Calculated formation energy and mean nearest-neighbour distance of crystals of three elements

I calculated the formation energy and mean nearest-neighbour distance for 10 crystals of three elements with WC, using SIESTA 5.4.2, and list the results below.

| crystal | structure | formation energy (eV/atom) | mean nearest-neighbour distance (Å) |
|---|---|---|---|
| Mg3SnSe4 | Pm-3m | −1.067 | 2.8312 |
| NbMoSi4 | Cmmm | −0.548 | 2.6470 |
| ZnHg3Se4 | P3m1 | −0.313 | 2.5931 |
| Cd4TeS3 | Pmm2 | −0.550 | 2.5665 |
| MgGa2Se4 | I-4 | −0.790 | 2.4665 |
| HfBeSi | P6_3/mmc | −0.686 | 2.3441 |
| Hf3Ti4N7 | C2/m | −2.169 | 2.1425 |
| Ti2MoN3 | P-3m1 | −1.662 | 2.1113 |
| ZrGeO4 | P-4m2 | −2.425 | 1.9661 |
| VTlF8 | Amm2 | −2.392 | 1.9160 |

On the whole, the formation energy rises with the mean nearest-neighbour distance, though not for every pair. Mg3SnSe4 goes against this. Its mean nearest-neighbour distance is larger than that of Cd4TeS3 (2.8312 Å against 2.5665 Å), yet its formation energy is lower (−1.067 eV/atom against −0.550 eV/atom).